Calculated lattice parameter a and Fermi velocity of crystals of the Cu3Au type that contain gold

The lattice parameter a and Fermi velocity of 9 crystals of the Cu3Au type that contain gold were calculated with PBEsol in SIESTA, and the results are collected in the following table.

```
crystal   a (Å)  mean Fermi velocity (×10⁵ m/s)
Ag3Au    4.0700                          11.132
AuSn3    4.5781                           9.290
Cu3Au    3.7120                           8.994
LiAu3    3.9922                           8.666
YAu3     4.2764                           7.057
AuPt3    3.9570                           4.114
AuPd3    3.9255                           2.876
AuRh3    3.8695                           2.755
Ni3Au    3.6492                           2.149
```

A larger lattice parameter a is, for most entries, accompanied by a higher Fermi velocity. One exception concerns AuPt3 and Cu3Au. The lattice parameter a is larger for AuPt3 (3.9570 Å) than for Cu3Au (3.7120 Å), whereas the Fermi velocity is lower for AuPt3 (4.114 ×10⁵ m/s) than for Cu3Au (8.994 ×10⁵ m/s). Although the lattice parameter a of LiAu3, 3.9922 Å, is almost equal to that of AuPt3, 3.9570 Å, their Fermi velocities differ clearly, at 8.666 ×10⁵ m/s and 4.114 ×10⁵ m/s. The highest Fermi velocity in the table belongs to Ag3Au (11.132 ×10⁵ m/s), the lowest Fermi velocity to Ni3Au (2.149 ×10⁵ m/s).